**Calculated mean nearest-neighbour distance and maximum zone-centre phonon frequency without LO shift for crystals of space group Cmmm**

Using UPET with PET-OMat-S, the mean nearest-neighbour distance and maximum zone-centre phonon frequency without LO shift were calculated for 9 crystals of space group Cmmm. The table below shows what came out. The column with the mean atomic mass is different from the others, because it depends only on the formula and not on any calculation.

```
crystal     mean nearest-neighbour distance (Å)  mean atomic mass (u)  max. phonon at Γ, no LO shift (cm⁻¹)
CoCu                                     2.4349                  61.2                                   267
BiVO4                                    1.9725                  54.0                                   648
Y2AlGaCo8                                2.4876                  62.2                                   374
FeNi3Si8                                 2.3131                  38.1                                   384
Fe3Co2Pd                                 2.4814                  65.3                                   266
Co2PdPt                                  2.6545                 104.8                                   241
Co3Cu                                    2.4963                  60.1                                   282
HfGe3Sn2S9                               2.5320                  61.5                                   392
MnCoF4                                   2.0774                  31.6                                   470
```

Among these crystals, the maximum zone-centre phonon frequency without LO shift is highest for BiVO4, where it reaches 648 cm⁻¹. It is lowest for Co2PdPt, at 241 cm⁻¹. Comparing any two crystals in the table, the one with the higher maximum zone-centre phonon frequency without LO shift will usually have the lower mean atomic mass. This is a general pattern rather than a rule without exceptions. Y2AlGaCo8 does not follow this pattern. Its maximum zone-centre phonon frequency without LO shift of 374 cm⁻¹ is higher than the 267 cm⁻¹ of CoCu, yet its mean atomic mass, 62.2 u, is higher than that of CoCu (61.2 u). It helps to compare groups. Among the 6 crystals that contain cobalt, the maximum zone-centre phonon frequency without LO shift averages 317 cm⁻¹, whereas the remaining crystals average 475 cm⁻¹.